I ran PBE+D3(BJ) calculations in VASP 6.6.1 on 12 sheets that contain phosphorus to get their energy above the bulk and minimum direct gap. The table gives the results.

| crystal | form | energy above the bulk (J/m²) | minimum direct gap (eV) |
|---|---|---|---|
| LiPH2O2 | 2 layers | 0.229 | 5.4 |
| ZnPS3 | 2 layers | 0.334 | 2.5 |
| AsPS3 | 4 layers | 0.372 | 2.1 |
| Si3Ge3As2P4 | single layer | 0.417 | 1.8 |
| Ge2AsP | single layer | 0.472 | 1.6 |
| ZnAl2P2I2 | 2 layers | 0.343 | 1.5 |
| SiGe5AsP5 | 2 layers | 0.506 | 1.0 |
| SiP2 | 3 layers | 0.467 | 0.9 |
| Ti2AsPCl2 | 2 layers | 0.440 | 0.6 |
| ZnPTe3 | single layer | 0.364 | 0.6 |
| AsPTeSe2 | 2 layers | 0.537 | 0.3 |
| GaAsP2 | single layer | 0.808 | 0.3 |

- The energy above the bulk ranges from 0.229 J/m² for LiPH2O2 to 0.808 J/m² for GaAsP2.
- On the whole, the minimum direct gap is smaller where the energy above the bulk is higher.
- Ge2AsP does not fit this: its energy above the bulk is higher than that of ZnPTe3 (0.472 J/m² against 0.364 J/m²), yet its minimum direct gap is larger (1.6 eV against 0.6 eV).
- A further exception appears when I compare SiGe5AsP5 with Ti2AsPCl2. SiGe5AsP5 has the higher energy above the bulk of the two, 0.506 J/m² against 0.440 J/m², yet the minimum direct gap of SiGe5AsP5 is larger, with 1.0 eV against 0.6 eV for Ti2AsPCl2.
- The 7 crystals that contain arsenic have a mean energy above the bulk of 0.507 J/m², the others one of 0.347 J/m².